# Crystals of space group Pbam, calculated lattice parameter b, electronic permittivity and density

The table lists lattice parameter b, electronic permittivity and density for 6 crystals of space group Pbam. All values were calculated at the PBEsol level with VASP 6.6.1.

```
crystal     b (Å)  electronic relative permittivity  density (g/cm³)
Cs2HgS2   10.0984                               4.0             4.87
Ba2PbO4   10.5756                               5.0             7.38
Zn2SiO4    9.3682                               4.2             5.77
Cs2HgTe2  10.6285                               4.8             5.11
BaTa2O6   10.4168                               5.0             7.96
Cs2HgSe2  10.2859                               4.3             5.20
```

A higher electronic permittivity mostly goes with a larger lattice parameter b here. An example against the trend: BaTa2O6 has an electronic permittivity of 5.0, Cs2HgTe2 one of 4.8. The lattice parameter b of BaTa2O6 is 10.4168 Å, which is smaller than 10.6285 Å for Cs2HgTe2.